### Computed band gap, surface energy and density of states near the Fermi level across films with (11-20) faces

Here we compare band gap, surface energy and density of states near the Fermi level for 10 films with (11-20) faces. The values come from calculations with WC, run in SIESTA.

| crystal | crystal structure | film | band gap (eV) | surface energy (J/m²) | DOS within 0.2 eV of the Fermi level (states/eV per atom) |
|---|---|---|---|---|---|
| MgGeSb2(11-20) | P3m1 | 6.6 Å | 0.00 | 0.3 | 0.751 |
| LuScBiSb(11-20) | R3m | 6.4 Å | 0.00 | 1.2 | 0.544 |
| MnBi(11-20) | NiAs type | 8.4 Å | 0.00 | 1.0 | 0.526 |
| Al2NiAg(11-20) | R-3m | 8.4 Å | 0.00 | 1.5 | 0.525 |
| ZnSnTeC(11-20) | R3m | 5.7 Å | 0.00 | 0.5 | 0.377 |
| Bi(11-20) | R-3m | 13.7 Å | 0.00 | 0.5 | 0.318 |
| Si3C(11-20) | R3m | 9.9 Å | 0.00 | 1.0 | 0.294 |
| CuBi(11-20) | NiAs type | 4.4 Å | 0.00 | 0.7 | 0.259 |
| Si7C(11-20) | P3m1 | 5.4 Å | 0.00 | 1.0 | 0.207 |
| Si2GeC(11-20) | P3m1 | 3.4 Å | 0.00 | 0.6 | 0.131 |

No clear link between density of states near the Fermi level and surface energy appears here. By density of states near the Fermi level, MnBi(11-20) and Al2NiAg(11-20) are almost equal (0.526 states/eV per atom and 0.525 states/eV per atom). By surface energy, they are not: 1.0 J/m² against 1.5 J/m². At the top of the range is Al2NiAg(11-20), with the highest surface energy: 1.5 J/m². At the bottom is MgGeSb2(11-20), with 0.3 J/m².